The table below lists the volume per atom and density of states near the Fermi level of 8 crystals that contain selenium, all calculated with PBE+D3(BJ) in GPAW 26.7.0.

| crystal | volume per atom (Å³) | DOS within 0.2 eV of the Fermi level (states/eV per atom) |
|---|---|---|
| Sn3Te2Se4 (P-3m1) | 26.988 | 0.3 |
| YNbTe2Se2 (P-6m2) | 25.442 | 0.8 |
| TiTeSe (P-3m1) | 23.515 | 0.5 |
| NbMoTe2Se2 (P-6m2) | 22.306 | 0.8 |
| TiSnSe2S2 (P2/m) | 21.854 | 0.3 |
| VSnSe2S2 (P-3m1) | 20.904 | 0.6 |
| NbWSe4 (Cm) | 20.172 | 0.5 |
| NbWSe2S2 (Pm) | 19.243 | 0.4 |

There is no clear link between the volume per atom and the density of states near the Fermi level among these crystals. If we pick out the 4 crystals that contain niobium, their average density of states near the Fermi level is 0.6 states/eV per atom. For the others, it is 0.4 states/eV per atom.